Table of volume per atom and density for crystals that contain molybdenum

This report covers 14 crystals that contain molybdenum. Their volume per atom and density were obtained from MACE-MPA-0 calculations carried out with MACE. Unlike the other columns, the mean atomic mass needs no calculation. It follows from the formula.

| crystal | structure | volume per atom (Å³) | density (g/cm³) | mean atomic mass (u) |
|---|---|---|---|---|
| NaLiZrMoO6 | R3 | 12.051 | 4.314 | 31 |
| CrMoB4 | R-3m | 8.580 | 6.167 | 32 |
| Li2MoSnO6 | R3 | 10.823 | 4.979 | 32 |
| Ti2CrAl12Mo | P4/mmm | 14.989 | 3.929 | 35 |
| MoO3 | P6/mmm | 15.568 | 3.838 | 36 |
| Cr4Mo4CN7 | P3m1 | 9.237 | 7.886 | 44 |
| Zn6WMoN8 | Pm | 12.558 | 6.481 | 49 |
| W3MoO12 | Pmm2 | 14.504 | 6.007 | 52 |
| Mo2AsP | Pmm2 | 14.988 | 8.248 | 74 |
| CuPtMo6 | Pm-3 | 15.446 | 11.212 | 104 |
| TaMo3 | P4/mmm | 16.299 | 11.940 | 117 |
| PtMo3 | Pm-3n | 15.742 | 12.736 | 121 |
| PtRhMo2 | P3m1 | 15.381 | 13.222 | 122 |
| TaW2Mo | P4/mmm | 16.365 | 16.351 | 161 |

Among these crystals, CrMoB4 has the smallest volume per atom, 8.580 Å³, while TaW2Mo has the largest volume per atom, 16.365 Å³. Most crystals with a higher mean atomic mass also show a larger volume per atom, but this holds as a tendency rather than a rule. The tendency does not hold for Mo2AsP and MoO3. The mean atomic mass of Mo2AsP is higher, 74 u compared with 36 u, but its volume per atom, 14.988 Å³, is smaller than that of MoO3, 15.568 Å³. If we split the table into the 3 crystals that contain chromium and the rest, the mean volume per atom comes out at 10.935 Å³ and 14.520 Å³ respectively. Calculations of this kind do not tell us whether all of these crystals can actually be made. Some of them exist only on paper.